For 13 crystals of three elements, the formation energy, elastic constant C13 and elastic constant C33 were calculated with PET-OMat-S, using UPET, and are collected in the table below.

| crystal | formation energy (eV/atom) | C13 (GPa) | C33 (GPa) |
|---|---|---|---|
| HfZn2Ge (P4/mmm) | −0.31 | 60.9 | 121.6 |
| HfTiN2 (P-3m1) | −1.48 | 160.7 | 505.0 |
| ThAl8Ni4 (I4/mmm) | −0.56 | 52.6 | 237.4 |
| ZrCu2Si2 (I4/mmm) | −0.49 | 101.6 | 233.6 |
| SrV2C2 (P4mm) | −0.15 | 24.9 | 138.8 |
| Cr3In2Fe3 (P-6m2) | 0.30 | 43.9 | 219.4 |
| CdPb2Cl6 (P-31m) | −1.28 | 26.0 | 37.3 |
| NbNiSi4 (R-3m) | −0.28 | 82.6 | 279.6 |
| Al10CuMo (R-3) | −0.08 | 71.0 | 202.3 |
| In3Au2Pd (R3m) | −0.22 | 63.1 | 69.3 |
| YMn2Al3 (P6/mmm) | −0.31 | 68.0 | 177.4 |
| Al4Sb3As (P3m1) | −0.20 | 24.1 | 110.5 |
| LiRu3Si2 (P6/mmm) | −0.10 | 135.6 | 285.0 |

The elastic constant C13 ranges from 24.1 GPa for Al4Sb3As to 160.7 GPa for HfTiN2. There is a general trend in the table. When the elastic constant C33 is higher, the elastic constant C13 is in most cases higher as well. An exception can be seen in ThAl8Ni4 and Al10CuMo. With an elastic constant C33 of 237.4 GPa against 202.3 GPa, ThAl8Ni4 has the higher elastic constant C33, and still its elastic constant C13 is lower: 52.6 GPa against 71.0 GPa for Al10CuMo.